### Crystals of space group C2/c: formation energy and band gap

Calculated values of formation energy and band gap follow for 12 crystals of space group C2/c. Method: r2SCAN. Program: GPAW 26.7.0. Unlike the other columns, mean atomic mass is not a calculated value. It is set by the formula.

| crystal | formation energy (eV/atom) | mean atomic mass (u) | band gap (eV) |
|---|---|---|---|
| MgZn2 | -0.028 | 51.7 | 0.000 |
| NiP2 | -0.412 | 40.2 | 0.498 |
| InCuO | -0.500 | 64.8 | 0.000 |
| Li7VAs4 | -0.774 | 33.3 | 1.152 |
| TaNb3N4 | -1.308 | 64.5 | 0.000 |
| HfNb3N4 | -1.447 | 64.2 | 0.000 |
| YTaS4 | -1.612 | 66.3 | 0.846 |
| Ti3CN2 | -1.662 | 30.6 | 0.000 |
| Mn2CrO4 | -2.154 | 32.3 | 0.840 |
| Al2SiO5 | -3.068 | 20.3 | 6.958 |
| LaNbO4 | -3.453 | 49.3 | 4.272 |
| LuTaO4 | -3.515 | 70.0 | 4.558 |

Grouped by whether they contain oxygen: mean band gap is 3.326 eV for the 5 that do and 0.357 eV for those that do not. The trend is negative. Crystals whose band gap is larger usually show a lower formation energy. The trend fails for Li7VAs4 and Ti3CN2. Of the two, Li7VAs4 has the larger band gap, at 1.152 eV against 0.000 eV. Yet its formation energy of -0.774 eV/atom is higher than the -1.662 eV/atom of Ti3CN2.